Crystals of space group I4/mmm, with calculated c-axis phonon-limited resistivity at 300 K and basal-plane product of resistivity and mean free path

For 8 crystals of space group I4/mmm we calculated the c-axis phonon-limited resistivity at 300 K and basal-plane product of resistivity and mean free path with r2SCAN, using the unnamed plane-wave code, and collected the results in the table below. No calculation went into the mean atomic mass. It is derived from the formula of each crystal.

| crystal | c-axis phonon-limited resistivity at 300 K (μΩ cm) | basal-plane product of resistivity and mean free path (×10⁻¹⁶ Ω m²) | mean atomic mass (u) |
|---|---|---|---|
| CaCo2Ge2 | 9 | 21.4 | 60.64 |
| Cu3Ge | 9 | 8.6 | 65.82 |
| W2Mo3 | 6 | 7.3 | 131.11 |
| Nb2Mo3 | 6 | 7.6 | 94.73 |
| BaRh2As2 | 44 | 13.8 | 98.60 |
| Au | 3 | 8.5 | 196.97 |
| Cu3Sn | 6 | 9.3 | 77.34 |
| Ti2Ag | 18 | 18.1 | 67.87 |

Of the crystals listed, CaCo2Ge2 has the largest basal-plane product of resistivity and mean free path (21.4 ×10⁻¹⁶ Ω m²) and W2Mo3 the smallest (7.3 ×10⁻¹⁶ Ω m²). Across the table, a higher c-axis phonon-limited resistivity at 300 K tends to go with a larger basal-plane product of resistivity and mean free path. W2Mo3 and Au go against this tendency. W2Mo3 has the higher c-axis phonon-limited resistivity at 300 K of the two (6 μΩ cm against 3 μΩ cm), yet its basal-plane product of resistivity and mean free path (7.3 ×10⁻¹⁶ Ω m²) is smaller than that of Au (8.5 ×10⁻¹⁶ Ω m²).